**Mean nearest-neighbour distance and formation energy in a set of crystals of space group C2/m**

We calculated the mean nearest-neighbour distance and formation energy of 12 crystals of space group C2/m with PBEsol, using VASP. The results are summarized in the table. Unlike the other columns, the mean atomic mass is taken from the formula, not calculated.

```
crystal     mean nearest-neighbour distance (Å)  mean atomic mass (u)  formation energy (eV/atom)
AgAuPd6Sn4                                 2.71                 118.2                     -0.4492
V5SnN6                                     2.02                  38.1                     -0.7257
TaReSi2Pb2                                 2.79                 139.6                      0.4487
CdAuP3                                     2.32                  80.5                     -0.0356
Cu3SbTe4                                   2.67                 102.8                      0.0159
CrPtO2                                     1.97                  69.8                     -1.3921
Mn5Se8                                     2.41                  69.7                     -0.4144
TaSeN                                      2.13                  91.3                     -0.7115
Au4Mo                                      2.82                 176.8                      0.2432
Mg2Sn3O8                                   2.04                  41.0                     -2.0316
NiRu2                                      2.54                  86.9                      0.0858
ZrPdTe4                                    2.76                 118.0                     -0.4998
```

The largest mean nearest-neighbour distance in the table belongs to Au4Mo, at 2.82 Å, and the smallest to CrPtO2, at 1.97 Å. As a rule, the mean nearest-neighbour distance is larger where the mean atomic mass is higher, though the trend is not strict. The trend does not hold for CrPtO2 and Mg2Sn3O8. Although CrPtO2 has a higher mean atomic mass (69.8 u versus 41.0 u), its mean nearest-neighbour distance is smaller, at 1.97 Å compared with 2.04 Å. The crystals CrPtO2 and Mn5Se8 have nearly the same mean atomic mass (69.8 u and 69.7 u), but clearly different values of the mean nearest-neighbour distance: 1.97 Å and 2.41 Å.